**Nitrogen vacancies: maximum gap near the Fermi level and maximum shift of a host atom**

The following maximum gap near the Fermi level and maximum shift of a host atom values were obtained from VASP calculations with PBE. The set comprised 13 nitrogen vacancies.

<table>
<tr><th>crystal</th><th>crystal structure</th><th>defect</th><th>max. gap near the Fermi level (eV)</th><th>max. shift of a host atom (Å)</th></tr>
<tr><td>YSc2N3</td><td>P2/m</td><td>N vacancy (site 2 of 4), cell of 23 atoms</td><td>0.27</td><td>0.121</td></tr>
<tr><td>GaIn5N6</td><td>P3m1</td><td>N vacancy (site 3 of 6), cell of 35 atoms</td><td>0.35</td><td>0.091</td></tr>
<tr><td>Sc5InN6</td><td>C2/m</td><td>N vacancy (next to 6 Sc), cell of 23 atoms</td><td>0.40</td><td>0.078</td></tr>
<tr><td>YSc2InN4</td><td>I-4m2</td><td>N vacancy (next to 1 In, 3 Sc and 2 Y), cell of 31 atoms</td><td>0.44</td><td>0.183</td></tr>
<tr><td>Sc4InN5</td><td>Immm</td><td>N vacancy (site 2 of 3), cell of 29 atoms</td><td>0.47</td><td>0.143</td></tr>
<tr><td>Al3In2N5</td><td>R-3m</td><td>N vacancy (site 3 of 3), cell of 39 atoms</td><td>0.92</td><td>0.053</td></tr>
<tr><td>Ge3Sn3N8</td><td>R3</td><td>N vacancy (next to 3 Sn), cell of 27 atoms</td><td>0.94</td><td>0.193</td></tr>
<tr><td>Al4GaInN6</td><td>P3m1</td><td>N vacancy (site 6 of 6), cell of 35 atoms</td><td>1.17</td><td>0.183</td></tr>
<tr><td>ScAlInN3</td><td>P3m1</td><td>N vacancy (next to 3 In and 3 Sc), cell of 23 atoms</td><td>1.18</td><td>0.069</td></tr>
<tr><td>AlAuC2N4</td><td>C2/m</td><td>N vacancy (site 1 of 2), cell of 23 atoms</td><td>1.80</td><td>0.605</td></tr>
<tr><td>ScAl2Ga3N6</td><td>P31m</td><td>N vacancy (next to 1 Al and 3 Ga), cell of 35 atoms</td><td>2.11</td><td>0.076</td></tr>
<tr><td>Al5BN6</td><td>R3</td><td>N vacancy (site 4 of 4), cell of 47 atoms</td><td>2.67</td><td>0.106</td></tr>
<tr><td>BN</td><td>wurtzite</td><td>N vacancy, cell of 47 atoms</td><td>3.56</td><td>0.110</td></tr>
</table>

Of all entries, the N vacancy in AlAuC2N4 had the largest maximum shift of a host atom (0.605 Å) and the N vacancy in Al3In2N5 the smallest (0.053 Å). The data showed no consistent trend between the maximum shift of a host atom and the maximum gap near the Fermi level.